Below are 11 crystals of space group Amm2. The columns give their densities of states near the Fermi level. These values come from LDA calculations in GPAW 26.7.0. The structures used here come from a relaxation with PBEsol. The mean atomic mass is a property of the formula. The calculations do not produce it.

```
crystal,DOS within 0.2 eV of the Fermi level (states/eV per atom),mean atomic mass (u)
Si3Ge2SnC2,0.2,46.5
GeSnSbCl,0.5,87.1
CdSnSbCl,0.3,97.1
Ag5AuSn2,0.3,121.7
RhRu7,0.8,101.3
NiCu2Ag3Sn2,0.4,93.4
ZrCoSi4,0.5,43.7
NaAuCl2,0.1,72.7
CrW2As2C,0.6,96.9
Pd3PtRu2Si3,0.5,89.0
PdPt5Ge3,0.2,144.4
```

In this table, the mean atomic mass and the density of states near the Fermi level show no clear relation.